**Crystals of space group Cm: formation energy and electronic permittivity**

For 8 crystals of space group Cm I calculated the formation energy and electronic permittivity with r2SCAN, running the calculations in the unnamed code. The table lists the results.

```
crystal      formation energy (eV/atom)  electronic relative permittivity
LuY3O6                           -3.819                               4.1
MgZnCdO3                         -1.855                               4.0
MgCdS2                           -1.245                               4.5
Mg4Zn2Te3S3                      -1.089                               5.1
ScInN2                           -1.002                               6.2
Mg2PbTe2Se                       -0.881                               6.3
GaIn3Te2S4                       -0.674                               5.5
B4AsP3                           -0.365                               8.8
```

As a rule, the electronic permittivity is higher where the formation energy is higher, though not in every case. Against this tendency, the electronic permittivity of MgZnCdO3 (4.0) is lower than that of LuY3O6 (4.1), although MgZnCdO3 has a higher formation energy (-1.855 eV/atom against -3.819 eV/atom). I find the highest electronic permittivity for B4AsP3 (8.8) and the lowest electronic permittivity for MgZnCdO3 (4.0).